For 11 crystals that contain tellurium I calculated the minimum direct gap, density and volume per atom with BEEF-vdW in VASP. The results are in the table that follows.

| crystal | structure | minimum direct gap (eV) | density (g/cm³) | volume per atom (Å³) |
|---|---|---|---|---|
| Mg2Sc2Te2S3 | P-3m1 | 2.0 | 3.305 | 27.349 |
| InTe | I4/mcm | 0.3 | 5.704 | 35.284 |
| TiAlAgTe4 | I-4 | 0.9 | 4.798 | 34.266 |
| AlAgSnTe4 | I-4 | 0.8 | 5.112 | 35.449 |
| Cu2HgSiTeSeS2 | Cm | 0.3 | 5.529 | 23.517 |
| MgSnPbTe3 | P3m1 | 0.7 | 6.219 | 32.620 |
| Mg2Al2Te2S3 | P-3m1 | 2.9 | 3.307 | 25.331 |
| WMo2Te4Se2 | P3m1 | 0.5 | 7.421 | 25.958 |
| ZnCd5Te6 | P3m1 | 0.5 | 5.342 | 36.088 |
| ZnTe | wurtzite | 1.0 | 5.300 | 30.232 |
| CaTe | zinc blende | 3.2 | 3.047 | 45.683 |

Averaged over the 3 crystals that contain magnesium, the minimum direct gap is 1.9 eV, against 0.9 eV for the rest. Crystals with a larger minimum direct gap tend to have a lower density, though not in every case. One exception is MgSnPbTe3: its minimum direct gap is larger than that of Cu2HgSiTeSeS2 (0.7 eV against 0.3 eV), yet its density is higher (6.219 g/cm³ against 5.529 g/cm³). WMo2Te4Se2 and InTe are a second exception: WMo2Te4Se2 has the larger minimum direct gap (0.5 eV against 0.3 eV), yet its density of 7.421 g/cm³ is higher than the 5.704 g/cm³ of InTe.